My calculations with PBE in the unnamed code gave the elastic constant C12, elastic constant C11 and lattice parameter a of the 9 crystals of space group Im-3m shown in the table. I added the mean atomic mass for comparison. It is taken from the formula and is not an output of the calculations.

<table>
<tr><th>crystal</th><th>C12 (GPa)</th><th>mean atomic mass (u)</th><th>C11 (GPa)</th><th>a (Å)</th></tr>
<tr><td>Y3Mg4Sc</td><td>37.4</td><td>51.11</td><td>53.6</td><td>7.5120</td></tr>
<tr><td>Y3ScRh4</td><td>97.2</td><td>90.41</td><td>150.9</td><td>6.7710</td></tr>
<tr><td>Ta4Co7Ge6</td><td>151.4</td><td>92.48</td><td>300.2</td><td>7.7290</td></tr>
<tr><td>InMo7</td><td>191.5</td><td>98.31</td><td>309.8</td><td>6.3921</td></tr>
<tr><td>In7Mo</td><td>45.9</td><td>112.46</td><td>51.3</td><td>7.2991</td></tr>
<tr><td>Y3ScAu4</td><td>75.7</td><td>137.44</td><td>116.2</td><td>7.1200</td></tr>
<tr><td>Y3ScHg4</td><td>56.3</td><td>139.25</td><td>89.4</td><td>7.3651</td></tr>
<tr><td>NbAu7</td><td>148.5</td><td>183.96</td><td>136.4</td><td>6.6069</td></tr>
<tr><td>Au7W</td><td>162.2</td><td>195.33</td><td>154.7</td><td>6.5634</td></tr>
</table>

When I compared the elastic constant C11 with the elastic constant C12, a higher elastic constant C11 was most of the time linked to a higher elastic constant C12. For Y3Mg4Sc and In7Mo, the relation is reversed. The elastic constant C11 of Y3Mg4Sc is higher (53.6 GPa against 51.3 GPa), but its elastic constant C12 is lower (37.4 GPa against 45.9 GPa).

Of all the crystals in the table, InMo7 has the highest elastic constant C11 (309.8 GPa) and In7Mo the lowest (51.3 GPa). If I only take the 4 crystals that contain yttrium, the mean elastic constant C11 is 102.5 GPa. The other crystals give a mean of 190.5 GPa.